Table of minimum direct gap, ionisation energy and electron affinity for single layers that contain tellurium

Below are 9 single layers that contain tellurium with their minimum direct gap, ionisation energy and electron affinity, all computed with PBE0@PBE using GPAW. Geometries come from an earlier relaxation with r2SCAN+D3(BJ).

```
crystal	minimum direct gap (eV)	ionisation energy (eV)	electron affinity (eV)
BiSb3Te6	1.8	5.61	3.842
Bi3SbTe6	2.1	5.86	3.949
Bi5SbTe9	2.1	5.81	3.977
Bi2Sb2Te5S	2.0	5.61	3.947
BiSb3Te3Se3	1.9	5.70	4.142
GaTe	2.8	5.66	2.884
In2Te5	2.6	5.74	3.346
Ga5InTe6	3.1	6.03	3.208
Bi2Sb4Te3Se6	1.9	6.03	4.245
```

In this table, a larger minimum direct gap usually comes with a smaller electron affinity. The tendency fails for Bi5SbTe9 compared with BiSb3Te6. Its minimum direct gap is larger (2.1 eV against 1.8 eV), but its electron affinity is larger (3.977 eV against 3.842 eV). Averaged over the 6 crystals that contain antimony, the minimum direct gap is 2.0 eV, against 2.8 eV for the rest.